Calculated change in volume per atom and distance to the site's neighbours of point defects in crystals that contain zirconium

For 13 point defects in crystals that contain zirconium, I calculated the change in volume per atom and distance to the site's neighbours with r2SCAN+D3(BJ), using VASP. The values are collected below.

| crystal | crystal structure | defect | change in volume (%) | mean distance to neighbours (Å) |
|---|---|---|---|---|
| ZrSe3 | P2_1/m | 25% La | 6.59 | 3.022 |
| Zr2TiSe6 | C2/m | La-doped, cell of 27 atoms | 2.51 | 2.910 |
| ZrHf2Te2Se4 | P3m1 | I-doped, cell of 36 atoms | 1.30 | 2.970 |
| ZrHfSe2S2 | P-3m1 | Bi-doped, cell of 24 atoms | 1.25 | 2.713 |
| Zr2HfSe6 | P-31m | Sn-doped, cell of 27 atoms | 0.74 | 2.711 |
| ZrHf3S8 | C2/m | 12.5% As | 0.06 | 2.706 |
| Zr2Hf3Te5S5 | P3m1 | 25% Sc | -0.40 | 2.490 |
| ZrHfTe2Se2 | P3m1 | 25% Bi | -0.52 | 3.149 |
| ZrCl3 | P6_3/mcm | 25% Hf | -0.57 | 2.500 |
| ZrHf3Te4Se4 | P3m1 | As-doped, cell of 36 atoms | -0.83 | 2.629 |
| ZrVSe2S2 | P-3m1 | 12.5% As | -0.84 | 2.502 |
| ZrPtTeSe3 | P3m1 | Sb-doped, cell of 24 atoms | -1.42 | 2.633 |
| ZrSnS4 | P3m1 | Ga-doped, cell of 24 atoms | -3.16 | 2.494 |

There is a general tendency for the change in volume per atom to be larger in crystals whose distance to the site's neighbours is larger, with some departures. An exception is Sb-doped ZrPtTeSe3: its distance to the site's neighbours (2.633 Å) is larger than that of Zr2Hf3Te5S5 with 25% Sc (2.490 Å), yet its change in volume per atom (-1.42 %) is smaller than that of Zr2Hf3Te5S5 with 25% Sc (-0.40 %). ZrHfTe2Se2 with 25% Bi and Bi-doped ZrHfSe2S2 do not follow the tendency either. For ZrHfTe2Se2 with 25% Bi the distance to the site's neighbours is larger (3.149 Å, as opposed to 2.713 Å for Bi-doped ZrHfSe2S2), whereas its change in volume per atom is smaller, -0.52 % compared with 1.25 %. Of the crystals listed, ZrSe3 with 25% La has the largest change in volume per atom, at 6.59 %, while Ga-doped ZrSnS4 has the smallest, at -3.16 %.